Computed mean nearest-neighbour distance and surface energy, films that contain cobalt

Calculations with PET-OMat-S in UPET 0.3.1 gave the mean nearest-neighbour distance and surface energy of the 17 films that contain cobalt in this table.

| crystal | crystal structure | film | mean nearest-neighbour distance (Å) | surface energy (J/m²) |
|---|---|---|---|---|
| NbAlCoRu(110) | P4mm | 4.3 Å | 2.4984 | 1.91 |
| Fe2Co(001) | Fmmm | 6.0 Å | 2.4280 | 2.54 |
| NbCo3(0001) | P6_3/mmc | 8.3 Å | 2.4949 | 2.34 |
| Co2Ni3Cu2(11-20) | R3m | 6.2 Å | 2.3976 | 2.23 |
| CoNiB2(001) | P2_1/m | 5.3 Å | 1.8980 | 2.08 |
| ScCo2Si2(100) | I4/mmm | 5.6 Å | 2.3460 | 2.26 |
| CoNi2(0001) | P-3m1 | 12.0 Å | 2.4556 | 1.89 |
| Al2CoNi(010) | Pmc2_1 | 14.8 Å | 2.3727 | 1.90 |
| Al4Co(001) | I4/m | 5.7 Å | 2.5362 | 1.09 |
| CoMo2S4(010) | C2/m | 8.0 Å | 2.2902 | 0.83 |
| Co4Ru(001) | C2/m | 10.5 Å | 2.4628 | 2.69 |
| AlCo(110) | CsCl type | 4.0 Å | 2.4742 | 2.12 |
| AlCo2Pt(110) | Pmmm | 4.3 Å | 2.4777 | 1.42 |
| MnFe2Co(110) | P4/mmm | 7.8 Å | 2.4074 | 2.41 |
| CoPt(11-20) | WC type | 9.4 Å | 2.6106 | 2.21 |
| FeCo(11-20) | R-3m | 3.7 Å | 2.3631 | 2.42 |
| FeCoNi2(110) | Pmmm | 4.0 Å | 2.4079 | 2.05 |

The surface energy gives no clear guide to the mean nearest-neighbour distance here. The highest surface energy belongs to Co4Ru(001), at 2.69 J/m², and the lowest surface energy to CoMo2S4(010), at 0.83 J/m². CoNiB2(001) and FeCoNi2(110) have nearly the same surface energy (2.08 J/m² and 2.05 J/m²), but their mean nearest-neighbour distance differs clearly: 1.8980 Å against 2.4079 Å.